# Calculated maximum gap near the Fermi level, substitution energy and change in volume per atom of antimony-doped crystals

The maximum gap near the Fermi level, substitution energy and change in volume per atom of 8 antimony-doped crystals were computed with the unnamed code, using PBEsol, and are shown in the following table.

```
crystal      crystal structure                      defect  max. gap near the Fermi level (eV)  substitution energy (eV)  change in volume (%)
Mg2Pb4Se3S3                 Cm  Sb-doped, cell of 24 atoms                                0.22                     2.097                 1.619
Cd5HgS6                   P3m1  Sb-doped, cell of 36 atoms                                0.26                     2.639                 1.746
CdCu2SiS4               Pmn2_1  Sb-doped, cell of 32 atoms                                0.68                     2.519                 3.390
Zn4CdTe4Se                Imm2  Sb-doped, cell of 50 atoms                                0.97                     2.434                 0.857
Ga2Se3                  I4_1md  Sb-doped, cell of 40 atoms                                1.00                     1.834                 1.173
Ca4GeN4                 P2_1/c  Sb-doped, cell of 36 atoms                                1.20                     2.263                 2.539
Hf3SiO8                   Immm  Sb-doped, cell of 48 atoms                                1.62                     4.063                 2.861
MgCdSiSnO6                  R3  Sb-doped, cell of 40 atoms                                1.62                     6.258                 5.202
```

Of the crystals in the table, Sb-doped MgCdSiSnO6 has the highest substitution energy (6.258 eV) and Sb-doped Ga2Se3 the lowest (1.834 eV). If one sorts the crystals by substitution energy, the change in volume per atom mostly increases along with it: a higher substitution energy tends to come with a larger change in volume per atom. One exception is Sb-doped Zn4CdTe4Se. Its substitution energy is higher than that of Sb-doped Mg2Pb4Se3S3 (2.434 eV against 2.097 eV), and still its change in volume per atom, at 0.857 %, is smaller than that of Sb-doped Mg2Pb4Se3S3, at 1.619 %. If we separate the 3 crystals that contain silicon from the rest, their mean substitution energy is 4.280 eV, against 2.253 eV for the rest. The defect energies refer to neutral defects, with atoms exchanged with the pure elements.